For 14 crystals of four elements, the transverse speed of sound, birefringence, elastic constant C11 and elastic constant C44 given below were calculated with PBE in VASP 6.6.1.

```json
[
  {"crystal": "GaCo4AuS8", "structure": "F-43m", "transverse speed of sound (km/s)": 3.00, "birefringence, extraordinary less ordinary index": 0.00, "C11 (GPa)": 164.48, "C44 (GPa)": 56.29},
  {"crystal": "BaCaHf2O6", "structure": "P4/mmm", "transverse speed of sound (km/s)": 3.53, "birefringence, extraordinary less ordinary index": 0.00, "C11 (GPa)": 328.44, "C44 (GPa)": 68.96},
  {"crystal": "K2NbSbO6", "structure": "Fm-3m", "transverse speed of sound (km/s)": 4.77, "birefringence, extraordinary less ordinary index": 0.00, "C11 (GPa)": 356.58, "C44 (GPa)": 95.77},
  {"crystal": "Ca2TaAlO6", "structure": "P4/mmm", "transverse speed of sound (km/s)": 4.38, "birefringence, extraordinary less ordinary index": -0.03, "C11 (GPa)": 375.50, "C44 (GPa)": 83.62},
  {"crystal": "Sr2TiSnO6", "structure": "P4/mmm", "transverse speed of sound (km/s)": 4.15, "birefringence, extraordinary less ordinary index": 0.05, "C11 (GPa)": 288.51, "C44 (GPa)": 91.32},
  {"crystal": "BaSrHf2O6", "structure": "P4/mmm", "transverse speed of sound (km/s)": 3.59, "birefringence, extraordinary less ordinary index": 0.00, "C11 (GPa)": 325.35, "C44 (GPa)": 85.84},
  {"crystal": "LuNbSi2O8", "structure": "I-4m2", "transverse speed of sound (km/s)": 4.11, "birefringence, extraordinary less ordinary index": 0.09, "C11 (GPa)": 365.08, "C44 (GPa)": 90.12},
  {"crystal": "RbScPBr", "structure": "R3m", "transverse speed of sound (km/s)": 2.18, "birefringence, extraordinary less ordinary index": -0.52, "C11 (GPa)": 56.94, "C44 (GPa)": 14.84},
  {"crystal": "Ba2HfPbO6", "structure": "Fm-3m", "transverse speed of sound (km/s)": 3.07, "birefringence, extraordinary less ordinary index": 0.00, "C11 (GPa)": 241.40, "C44 (GPa)": 71.95},
  {"crystal": "ScAl2InN4", "structure": "P-42m", "transverse speed of sound (km/s)": 4.00, "birefringence, extraordinary less ordinary index": 0.06, "C11 (GPa)": 207.27, "C44 (GPa)": 91.37},
  {"crystal": "Li2TaSbO6", "structure": "R3", "transverse speed of sound (km/s)": 4.00, "birefringence, extraordinary less ordinary index": 0.06, "C11 (GPa)": 254.43, "C44 (GPa)": 119.03},
  {"crystal": "CaLiInF6", "structure": "P-31c", "transverse speed of sound (km/s)": 2.65, "birefringence, extraordinary less ordinary index": -0.02, "C11 (GPa)": 87.93, "C44 (GPa)": 37.77},
  {"crystal": "LaLuSO2", "structure": "P3m1", "transverse speed of sound (km/s)": 1.68, "birefringence, extraordinary less ordinary index": -0.15, "C11 (GPa)": 105.39, "C44 (GPa)": 10.36},
  {"crystal": "Pb2BrClF2", "structure": "P4mm", "transverse speed of sound (km/s)": 1.44, "birefringence, extraordinary less ordinary index": -0.19, "C11 (GPa)": 71.45, "C44 (GPa)": 13.97}
]
```

Crystals with a higher elastic constant C44 tend to have a higher birefringence as well. The trend does not hold for K2NbSbO6 relative to LuNbSi2O8. The elastic constant C44 is higher for K2NbSbO6 (95.77 GPa) than for LuNbSi2O8 (90.12 GPa), while the birefringence is lower for K2NbSbO6 (0.00) than for LuNbSi2O8 (0.09). A mean birefringence of 0.00 is found for the 9 crystals that contain oxygen, compared with -0.13 for all others. These calculations say nothing about whether each crystal can be made. Some of them exist only on paper.